## Table of Drude plasma energy, Poisson's ratio and entropy at 298 K for crystals of space group P4/mmm

This table holds calculated values of the Drude plasma energy, Poisson's ratio and entropy at 298 K for 8 crystals of space group P4/mmm. The calculations were done in VASP at the PBEsol level.

| crystal | Drude plasma energy (eV) | Poisson's ratio | entropy at 298 K (J/(K·mol of atoms)) |
|---|---|---|---|
| AuPd | 6.6 | 0.3826 | 40.1 |
| PdIr | 7.7 | 0.3036 | 35.7 |
| CuPt | 6.8 | 0.3583 | 36.7 |
| NbWSi4 | 3.7 | 0.1782 | 21.7 |
| TaCo2Ru | 5.3 | 0.2871 | 30.5 |
| PdRu | 7.9 | 0.2976 | 33.9 |
| HfTaCN | 8.0 | 0.2363 | 21.2 |
| WMoSi4 | 2.6 | 0.1675 | 20.6 |

The Poisson's ratio ranges from 0.1675 for WMoSi4 up to 0.3826 for AuPd. Crystals with a higher entropy at 298 K mostly have a higher Poisson's ratio as well, although this is a tendency rather than a strict rule. Compare NbWSi4 with HfTaCN. Although the entropy at 298 K of NbWSi4 (21.7 J/(K·mol of atoms)) is higher than that of HfTaCN (21.2 J/(K·mol of atoms)), the Poisson's ratio of NbWSi4 (0.1782) is lower than that of HfTaCN (0.2363). For the 3 crystals that contain palladium, the mean Poisson's ratio comes to 0.3279. The remaining crystals average 0.2455.